For 10 crystals that contain magnesium, we calculated the band gaps with PBE, using Quantum ESPRESSO. The results are given below. The crystal structures had been relaxed with PBEsol before these calculations. No calculation enters the mean atomic mass, which is fixed by the chemical formula.

| crystal | structure | band gap (eV) | mean atomic mass (u) |
|---|---|---|---|
| MgTiO3 | R-3 | 3.6 | 24.0 |
| MgTiO3 | R3c | 3.5 | 24.0 |
| Mg2SnO4 | Pbam | 3.0 | 33.0 |
| Mg3Zn5Se4S4 | Pm | 1.9 | 52.7 |
| MgCdSeS | Pmm2 | 1.7 | 61.9 |
| Mg3Cu5 | C222 | 0.0 | 48.8 |
| Mg2TaBiN4 | I-4m2 | 0.0 | 61.8 |
| Mg2BiSbN4 | I-4m2 | 0.0 | 54.4 |
| MgRh | CsCl type | 0.0 | 63.6 |
| Mg2Pt | P6_222 | 0.0 | 81.2 |

Crystals that contain oxygen, 3 in number, have a mean band gap of 3.4 eV, whereas the others have one of 0.5 eV. The mean atomic mass mostly decreases as the band gap increases. Compared with Mg3Cu5, MgCdSeS has a larger band gap (1.7 eV against 0.0 eV) but a higher mean atomic mass (61.9 u against 48.8 u), contrary to the trend.